# Films with (001) faces: work function and maximum atomic spin moment

I ran WC calculations in GPAW 26.7.0 on 11 films with (001) faces to get their work function and maximum atomic spin moment. The table gives the results. The geometries come from an earlier relaxation with PBEsol.

```
crystal         crystal structure                     film  work function (eV)  max. spin moment of an atom (μB)
V4GaS8(001)                 F-43m                    9.6 Å               5.256                              0.93
Co3AgPd(001)                    –   8 Å, Ag at the surface               4.276                              1.84
Cr5Ni2(001)                     –  10 Å, Ni at the surface               4.953                              0.40
TiAu2(001)                      –  13 Å, Au at the surface               5.252                              0.29
Co3CuPd(001)                    –   8 Å, Cu at the surface               4.506                              1.84
Fe2Si(001)                 I4/mmm                    4.4 Å               4.618                              1.94
FeB(001)                     Pnma                    7.9 Å               4.826                              1.79
MnSi(001)                   P2_13                    4.5 Å               4.450                              2.67
Co(001)                       fcc                    5.2 Å               3.877                              1.79
Ti3Au4Hg2(001)                  –  13 Å, Hg at the surface               4.562                              0.41
CoNi2H3(001)                    –  11 Å, Co at the surface               4.930                              1.33
```

The work function ranges from 3.877 eV for Co(001) to 5.256 eV for V4GaS8(001). I see the work function and the maximum atomic spin moment moving in opposite directions in most cases: a crystal with a larger work function usually has a smaller maximum atomic spin moment.

An exception I find is Fe2Si(001), whose work function (4.618 eV) is larger than that of Co(001) (3.877 eV) while its maximum atomic spin moment (1.94 μB) is larger than that of Co(001) (1.79 μB). Another case that does not fit is V4GaS8(001) compared with Cr5Ni2(001). The work function of V4GaS8(001) is larger (5.256 eV for V4GaS8(001), 4.953 eV for Cr5Ni2(001)), while its maximum atomic spin moment is larger (0.93 μB for V4GaS8(001), 0.40 μB for Cr5Ni2(001)). Averaged over the 4 crystals that contain cobalt, the work function is 4.397 eV. For the rest it is 4.845 eV.